### A table of oxygen-doped crystals with their density of states near the Fermi level and change in volume per atom

The table lists 10 oxygen-doped crystals with their density of states near the Fermi level and change in volume per atom, calculated with PBE in VASP 6.6.1.

| crystal | crystal structure | defect | DOS within 0.4 eV of the Fermi level (states/eV per atom) | change in volume (%) |
|---|---|---|---|---|
| In3AsPN | P3m1 | O-doped, cell of 24 atoms | 0.1 | 3.0 |
| GaInAsN | R3m | O-doped, cell of 28 atoms | 0.1 | 1.2 |
| TaMoN2 | P6_3/mmc | O-doped, cell of 32 atoms | 0.3 | 0.5 |
| TiTa2C3 | C2/m | O-doped, −0.75% biaxial strain in the (11-20) plane, cell of 24 atoms | 0.3 | 0.3 |
| HfWN2 | P-6m2 | O-doped, cell of 36 atoms | 0.4 | 0.3 |
| HfTiN2 | P4/mmm | O-doped, cell of 32 atoms | 0.4 | 0.2 |
| Hf4C3N | P4/mmm | O-doped, +1.6% biaxial strain in the (001) plane, cell of 32 atoms | 0.2 | 0.1 |
| ZrN | NiAs type | O-doped, cell of 36 atoms | 0.3 | 0.0 |
| TaVC | P3m1 | O-doped, cell of 27 atoms | 0.5 | -0.3 |
| GaInP2 | R-3m | O-doped, cell of 28 atoms | 0.4 | -0.5 |

Comparing any two crystals, the one with the higher density of states near the Fermi level usually has the smaller change in volume per atom. O-doped HfWN2 and O-doped ZrN go against this tendency: O-doped HfWN2 has the higher density of states near the Fermi level (0.4 states/eV per atom against 0.3 states/eV per atom), yet its change in volume per atom, 0.3 %, is larger than that of O-doped ZrN, 0.0 %. The 3 crystals that contain indium have a mean change in volume per atom of 1.2 %, the others one of 0.2 %.